Calculated formation energy, density, minimum direct gap and volume per atom of crystals that contain aluminium

Below are PBE values of formation energy, density, minimum direct gap and volume per atom for 14 crystals that contain aluminium, all calculated with SIESTA.

| crystal | structure | formation energy (eV/atom) | density (g/cm³) | minimum direct gap (eV) | volume per atom (Å³) |
|---|---|---|---|---|---|
| LaScAl2O6 | R3 | −3.24 | 5.159 | 4.4 | 10.7 |
| Zn2Al3InO8 | R-3m | −2.29 | 5.037 | 2.8 | 10.7 |
| AlCuO2 | R-3m | −2.09 | 4.947 | 2.7 | 10.3 |
| LuAlGa2O6 | Cm | −2.52 | 6.081 | 2.4 | 11.9 |
| ScAlN2 | C2/m | −1.67 | 4.096 | 1.7 | 10.1 |
| Al3Ga4As4P3 | R3m | −0.46 | 3.925 | 1.0 | 22.7 |
| AlGa3As2P2 | Cm | −0.42 | 4.113 | 0.9 | 22.6 |
| Al3In2As3P2 | R3m | −0.40 | 3.964 | 0.8 | 25.0 |
| Al3SbAsP | P3m1 | −0.39 | 3.413 | 0.6 | 25.0 |
| AlGaAu2S4 | I-4 | −0.47 | 5.841 | 0.5 | 22.0 |
| Al2SbP | R3m | −0.32 | 3.347 | 0.4 | 25.6 |
| Al2In3Sb3P2 | Imm2 | −0.20 | 4.594 | 0.2 | 29.8 |
| Al3Ga2In2Sb7 | I-4m2 | −0.16 | 4.793 | 0.2 | 32.2 |
| Al3P3N8 | P-6 | −0.82 | 3.052 | 0.2 | 11.1 |

Across the table, a higher formation energy generally occurs with a smaller minimum direct gap. Al3In2As3P2 runs against this trend: its formation energy is higher than that of Al3P3N8 (−0.40 eV/atom against −0.82 eV/atom), yet its minimum direct gap is larger (0.8 eV against 0.2 eV). AlGa3As2P2 and AlGaAu2S4 likewise deviate from the trend. With −0.42 eV/atom, the formation energy of AlGa3As2P2 is higher than the −0.47 eV/atom of AlGaAu2S4, but the minimum direct gap of AlGa3As2P2 is larger: 0.9 eV against 0.5 eV. The mean minimum direct gap is 3.1 eV among the 4 crystals that contain oxygen and 0.7 eV among the rest.